## Poisson's ratio and elastic constant C44 of crystals of two elements

This report covers 11 crystals of two elements. Their Poisson's ratio and elastic constant C44 were obtained from r2SCAN calculations carried out with GPAW.

| crystal | Poisson's ratio | C44 (GPa) |
|---|---|---|
| BP (zinc blende) | 0.1189 | 196.78 |
| TiGa (P4/mmm) | 0.2471 | 115.62 |
| PtP2 (Pa-3) | 0.2203 | 106.45 |
| TaCu (P4/mmm) | 0.3650 | 104.92 |
| Si7C (P-43m) | 0.2082 | 96.67 |
| TiIn (P4/mmm) | 0.2550 | 88.63 |
| ZrRu (CsCl type) | 0.3034 | 67.57 |
| MgAg (CsCl type) | 0.3107 | 54.93 |
| YAg (CsCl type) | 0.3128 | 34.18 |
| YSn3 (Cu3Au type) | 0.3609 | 29.45 |
| BaCl2 (fluorite) | 0.3284 | 10.33 |

If you compare two crystals from the table, the one with the higher Poisson's ratio usually has the lower elastic constant C44. Compare TaCu with MgAg. Although TaCu has a higher Poisson's ratio (0.3650 versus 0.3107), its elastic constant C44 is higher (104.92 GPa versus 54.93 GPa).

A further exception is TiGa compared with Si7C: TiGa has the higher Poisson's ratio (0.2471 against 0.2082), yet its elastic constant C44 is higher (115.62 GPa against 96.67 GPa). The elastic constant C44 spans the range from 10.33 GPa for BaCl2 to 196.78 GPa for BP.